Table: lattice parameter a and longitudinal speed of sound of crystals with the wurtzite structure

We calculated lattice parameter a and longitudinal speed of sound for 18 crystals with the wurtzite structure. The method was PET-OMat-S and the program was UPET 0.3.1. The results are collected in the table below.

```
crystal	a (Å)	longitudinal speed of sound (km/s)
SiC	3.093	12.01
CuO	3.158	5.32
ZnO	3.288	5.78
MgO	3.316	7.94
BeSe	3.653	5.94
FeSe	3.905	2.72
SiGe	3.949	6.08
AlAs	4.049	5.80
ZnSe	4.053	4.25
MnSe	4.199	4.03
InP	4.207	4.66
HgS	4.247	3.16
SiSn	4.286	4.77
ZnTe	4.365	3.56
InAs	4.372	3.90
GeSn	4.391	3.90
CdSe	4.392	3.53
HgTe	4.709	2.59
```

- HgTe has the largest lattice parameter a in the table, 4.709 Å. At the other end, SiC has the smallest lattice parameter a, 3.093 Å.
- On the whole, a higher longitudinal speed of sound goes with a smaller lattice parameter a in this table. A few crystals may not follow this.
- The tendency does not hold everywhere. Take SiSn and FeSe. The longitudinal speed of sound of SiSn is 4.77 km/s and that of FeSe is 2.72 km/s, so SiSn has the higher longitudinal speed of sound. Even so, the lattice parameter a of SiSn is larger than that of FeSe, 4.286 Å compared with 3.905 Å.
- The same kind of exception appears for SiGe and CuO. Although SiGe has the higher longitudinal speed of sound of the two (6.08 km/s against 5.32 km/s), its lattice parameter a of 3.949 Å is larger than that of CuO, which is 3.158 Å.
- ZnO and AlAs have nearly the same longitudinal speed of sound, 5.78 km/s and 5.80 km/s. Their values of lattice parameter a, however, differ clearly: 3.288 Å against 4.049 Å.